### Crystals that contain carbon: densities

Table entries give the densities for 12 crystals that contain carbon. These values come from PBE calculations carried out in VASP. Unlike the other columns, the mean atomic mass comes from the formula alone.

```
crystal,structure,mean atomic mass (u),density (g/cm³)
Si4C,P-62m,25,2.2
GaC2,P4/nmm,31,4.7
HfB5C2,Amm2,32,5.2
V2AlC,P6/mmm,35,4.5
NaEuC4,I4/mmm,37,2.4
Ti2NbC3,Fmmm,37,4.9
Ti4C,Pm-3m,41,4.5
Ge4BC3,Pmn2_1,42,5.5
Y2MgC2,P-3m1,45,4.6
Mo2C3,Amm2,46,5.3
WSi2C3,Cmc2_1,46,6.8
HfC,I-4m2,95,11.1
```

The density ranges from 2.2 g/cm³ for Si4C to 11.1 g/cm³ for HfC. The table shows a tendency for the mean atomic mass to grow as the density grows.

The tendency does not hold for HfB5C2 and Ti4C. Of the two, HfB5C2 has the higher density, at 5.2 g/cm³ compared with 4.5 g/cm³. Its mean atomic mass, however, is lower: 32 u compared with 41 u. Density is the mean atomic mass divided by the volume per atom. The atoms of Ti4C are heavier than those of HfB5C2. They also take up more room, with 15.10 Å³ against 10.23 Å³. The gain in volume is larger than the gain in mass, so Ti4C is the less dense of the two. With PBE, volumes usually come out slightly too large. The densities are correspondingly slightly too low.